# Calculated band gaps of crystals that contain aluminium

Consider the following 9 crystals that contain aluminium. Their band gaps were calculated using GPAW at the r2SCAN level, and the results are given in the table. All geometries were taken from earlier relaxations with PBEsol. The mean atomic mass is simply worked out from the formula, and so stands apart from the calculated values.

```
crystal,mean atomic mass (u),band gap (eV)
Zn2Al3 (P-1),42.3,0.000
AlRu2W (Heusler),103.2,0.000
Sc2TaVAl2As2 (Pm),65.7,0.000
AlNi (CsCl type),42.8,0.000
Al3AsP2 (Imm2),36.3,1.806
HgAl2Se4 (I-4),81.5,2.038
YAlGaN3 (Cm),37.9,2.834
AlGa5N6 (Cm),38.3,2.872
Al9Ga2InN12 (P31m),27.7,3.313
```

Crystals with a higher mean atomic mass tend, on the whole, to have a smaller band gap. Compare HgAl2Se4 with Zn2Al3: HgAl2Se4 has the higher mean atomic mass, 81.5 u as against 42.3 u, and yet its band gap (2.038 eV) is larger than that of Zn2Al3 (0.000 eV).

Likewise, AlGa5N6 has a higher mean atomic mass than Al3AsP2 (38.3 u and 36.3 u respectively), while its band gap is larger (2.872 eV and 1.806 eV). If we group together the 3 crystals that contain gallium, their band gaps average 3.006 eV. The other crystals average 0.641 eV. We cannot tell from such calculations whether every crystal here can be made, and some are known only on paper.